### Calculated maximum zone-centre phonon frequency without LO shift and density of crystals that contain tellurium

The following data cover 16 crystals that contain tellurium. Their maximum zone-centre phonon frequency without LO shift and density were calculated with optB88-vdW, using CP2K.

| crystal | structure | max. phonon at Γ, no LO shift (cm⁻¹) | density (g/cm³) |
|---|---|---|---|
| ZrWTe2S2 | P-6m2 | 389.66 | 7.006 |
| Mo4TeSe7 | Cm | 319.85 | 6.410 |
| Pt2TeSe2S | P3m1 | 296.38 | 8.741 |
| Hf2TeSe2S | P3m1 | 287.60 | 7.200 |
| Sc6TeSe5 | P3m1 | 284.11 | 4.639 |
| Al2Ge2Te5 | P-3m1 | 278.68 | 5.399 |
| CuBiTeCl2 | Cmcm | 276.26 | 5.861 |
| MoTe2 | P6_3/mmc | 273.51 | 7.143 |
| Hf4TeSe7 | Cm | 213.10 | 7.244 |
| Sc2GeTe4 | I-4m2 | 211.81 | 5.374 |
| Pb4TeSeS2 | Pm | 207.90 | 7.139 |
| HfTeSe | C2/m | 201.23 | 7.423 |
| WSn3Te8 | P-6m2 | 174.22 | 6.756 |
| HgTe | P3_221 | 156.45 | 8.223 |
| PtSnTe4 | P-3m1 | 153.58 | 7.710 |
| BiSbTe3 | P2/m | 148.14 | 6.660 |

- At 8.741 g/cm³, the density of Pt2TeSe2S is the highest in the table. The density of Sc6TeSe5, at 4.639 g/cm³, is the lowest.
- Judged from this table, density and maximum zone-centre phonon frequency without LO shift are not related in any obvious manner.
- Although their densities are almost equal, at 7.006 g/cm³ and 7.143 g/cm³, ZrWTe2S2 and MoTe2 differ clearly in maximum zone-centre phonon frequency without LO shift: 389.66 cm⁻¹ against 273.51 cm⁻¹.
- Taking the 4 crystals that contain sulfur separately gives a mean density of 7.521 g/cm³, while the remaining crystals average 6.570 g/cm³.